For 11 films with (0001) faces, the table gives the density of states near the Fermi level and work function calculated with LDA in SIESTA. All calculations start from structures relaxed with PBE.

| crystal | crystal structure | film | DOS within 0.2 eV of the Fermi level (states/eV per atom) | work function (eV) |
|---|---|---|---|---|
| Mn3Sn(0001) | P6_3/mmc | 6.5 Å | 1.506 | 4.5 |
| Mg3Mn3Ir2(0001) | – | 8 Å, Mg at the surface | 1.009 | 3.9 |
| TaW3(0001) | R-3m | 5.6 Å | 0.954 | 3.9 |
| WPb2(0001) | P6_222 | 5.1 Å | 1.032 | 4.0 |
| Co(0001) | hcp | 18.1 Å | 0.939 | 5.0 |
| Ti2O3(0001) | R-3c | 9.3 Å | 1.049 | 2.8 |
| Cu2Pd(0001) | – | 13 Å, Pd at the surface | 0.405 | 5.7 |
| TaSi2(0001) | P6_222 | 11.0 Å | 0.733 | 4.3 |
| Li3Al2(0001) | R-3m | 9.4 Å | 0.444 | 4.0 |
| Ru(0001) | hcp | 8.6 Å | 1.265 | 5.1 |
| Mn3Al3Ir2(0001) | – | 8 Å, Al at the surface | 0.955 | 4.7 |

The largest work function in the table belongs to Cu2Pd(0001) (5.7 eV), the smallest to Ti2O3(0001) (2.8 eV). No clear relation between density of states near the Fermi level and work function can be seen in this table. The density of states near the Fermi level of WPb2(0001) is 1.032 states/eV per atom, close to the 1.049 states/eV per atom of Ti2O3(0001), yet the work function is 4.0 eV against 2.8 eV.